# Crystals of space group Cm: shear modulus, mean nearest-neighbour distance and minimum optical phonon frequency

The table below lists the shear modulus, mean nearest-neighbour distance and minimum optical phonon frequency of 14 crystals of space group Cm, as calculated with SevenNet-l3i5 in SevenNet.

| crystal | shear modulus (GPa) | mean nearest-neighbour distance (Å) | min. optical phonon at Γ (cm⁻¹) |
|---|---|---|---|
| Cu2HgSiTeSeS2 | 18.3 | 2.332 | 25 |
| CrW2MoN4 | 121.8 | 2.112 | 70 |
| Al2In4Sb3N3 | 12.2 | 2.249 | 23 |
| LaTi2SbO6 | 47.3 | 2.033 | 53 |
| Ga2Pt3Sn2 | 20.9 | 2.627 | 50 |
| TiTa2NbC4 | 173.6 | 2.213 | 92 |
| AlGaIn3As5 | 25.2 | 2.546 | 51 |
| Rb6AlTlO6 | 9.3 | 2.306 | 20 |
| W3MoSi7Ge | 94.8 | 2.619 | 104 |
| Sc3Zn2GaO8 | 58.2 | 1.999 | 93 |
| TaReAs3 | 35.1 | 2.545 | 66 |
| Zn3CuO4 | 24.7 | 1.987 | 67 |
| Ti7NiSi8 | 62.4 | 2.453 | 61 |
| Ga2Pd3Sn2 | 15.7 | 2.626 | 60 |

The minimum optical phonon frequency is highest for W3MoSi7Ge, at 104 cm⁻¹, and lowest for Rb6AlTlO6, at 20 cm⁻¹. On the whole, the crystals with the higher minimum optical phonon frequency are also those with the higher shear modulus.

Zn3CuO4 and LaTi2SbO6 form an exception: with minimum optical phonon frequency values of 67 cm⁻¹ and 53 cm⁻¹, the shear modulus of Zn3CuO4 (24.7 GPa) is lower than that of LaTi2SbO6 (47.3 GPa). With minimum optical phonon frequency values of 92 cm⁻¹ and 93 cm⁻¹, TiTa2NbC4 and Sc3Zn2GaO8 are close in this respect. Their shear moduli, 173.6 GPa and 58.2 GPa, are not. Averaged over the 3 crystals that contain aluminium, the minimum optical phonon frequency is 31 cm⁻¹. For the remaining crystals the mean is 67 cm⁻¹.